This table covers 17 crystals of space group P2/c. Its columns give the band gaps, computed with PBE using CP2K. The atoms were not relaxed in these runs. That step had been done before, with PBEsol. The mean atomic mass is the exception among the columns. It follows from the formula alone.

```
crystal	mean atomic mass (u)	band gap (eV)
ScNbO4	33.6	3.531
TiNiSi4	36.5	0.000
ZrTiO4	33.8	2.784
K3SbO4	37.9	2.046
NiWO4	51.1	0.664
LuTaO4	70.0	4.061
HfNiSi4	58.3	0.000
ZnWO4	52.2	2.907
TiSiO4	23.3	2.507
Na3SbO4	31.8	2.305
TaAlO4	45.3	3.764
ZrHfO4	55.6	4.195
HfTiSi4	56.4	0.000
HfGeO4	52.5	3.538
ScTaO4	48.3	4.141
TiSiGe	49.5	0.000
YScAlN3	33.8	0.382
```

ZrHfO4 and HfTiSi4 almost match in mean atomic mass: 55.6 u against 56.4 u. In band gap they differ clearly: 4.195 eV against 0.000 eV. Put the mean atomic mass next to the band gap. No clear pattern shows up in this set.